### Calculated formation energy, band gap and effective electron mass of crystals that contain lithium

We ran PBEsol calculations in VASP 6.6.1 for 13 crystals that contain lithium and report their formation energy, band gap and effective electron mass in the following table. The mean atomic mass is not a result of the calculations. It follows directly from the formula.

```
crystal	formation energy (eV/atom)	band gap (eV)	mean atomic mass (u)	electron mass (mₑ)
LiAu7O4 (C2/m)	-0.1641	0.4	120.8	1.995
LiInTe (Pnma)	-0.5586	0.5	83.1	0.239
NaLiTa2S6 (Amm2)	-0.8525	1.3	58.4	0.733
LiScTe2 (R3m)	-0.8900	1.3	76.8	2.553
LiTlCl3 (Fm-3m)	-0.9039	0.5	63.5	0.228
Na5Li3Te4 (P-43m)	-0.9059	2.3	53.8	0.220
NaLiTe (Pnma)	-0.9893	2.3	52.5	0.198
K3Li5S4 (P-43m)	-1.0335	2.7	23.4	0.372
Li2LaBiS4 (C2/m)	-1.3212	1.8	61.3	0.420
K2Li2I2O (I4/mmm)	-1.4468	2.8	51.7	0.342
LiScSeS (P-6m2)	-1.5290	0.8	40.7	1.030
NaLi3O2 (Pn-3m)	-1.5967	3.8	12.6	0.542
Li2AlRhO4 (P-3m1)	-1.8402	1.2	26.0	0.876
```

The band gap ranges from 0.4 eV for LiAu7O4 to 3.8 eV for NaLi3O2. In most cases, the crystal with the larger band gap has the lower mean atomic mass.

An example that does not fit is Na5Li3Te4, whose band gap (2.3 eV) is larger than that of Li2AlRhO4 (1.2 eV), although its mean atomic mass (53.8 u) is higher than that of Li2AlRhO4 (26.0 u). For the 4 entries that contain sodium, the band gap averages 2.4 eV. The remaining entries average 1.3 eV.